This table collects calculated formation energy, volume per atom, shear modulus and bulk modulus for 11 crystals that contain tantalum. The calculations used MACE-MPA-0 and were carried out in MACE.

| crystal | structure | formation energy (eV/atom) | volume per atom (Å³) | shear modulus (GPa) | bulk modulus (GPa) |
|---|---|---|---|---|---|
| TaAlCuAg | F-43m | 0.1632 | 15.4 | 26.98 | 152 |
| Ta4V | Fmmm | 0.0347 | 17.4 | 45.00 | 195 |
| Ta4WMo5 | P4/mmm | −0.1679 | 16.7 | 94.15 | 290 |
| Ta2NbRu3 | P4/mmm | −0.2856 | 16.2 | 56.93 | 205 |
| Ti4TaNbAl9Mo | Pmmm | −0.3552 | 16.0 | 61.15 | 150 |
| TaNbSe5 | P2/m | −0.4190 | 29.5 | 5.82 | 5 |
| Ta2NbMoC4 | C2/m | −0.4388 | 11.1 | 187.12 | 355 |
| TiTa2VC2 | P3m1 | −0.5902 | 13.0 | 76.57 | 213 |
| Ti2TaCrC4 | Cmmm | −0.6183 | 9.9 | 195.51 | 288 |
| Ta2VCN2 | Pm | −0.6517 | 10.9 | 67.80 | 215 |
| Rb2TaNbO6 | Fm-3m | −2.6088 | 13.7 | 112.96 | 169 |

There is an inverse tendency: where the shear modulus is higher, the volume per atom is usually smaller. One exception is Ta4WMo5 compared with TaAlCuAg. Its shear modulus of 94.15 GPa exceeds the 26.98 GPa of TaAlCuAg, while its volume per atom of 16.7 Å³ is larger than the 15.4 Å³ of TaAlCuAg. Of the crystals listed, 4 contain carbon. Their mean volume per atom is 11.2 Å³, while the others average 17.8 Å³.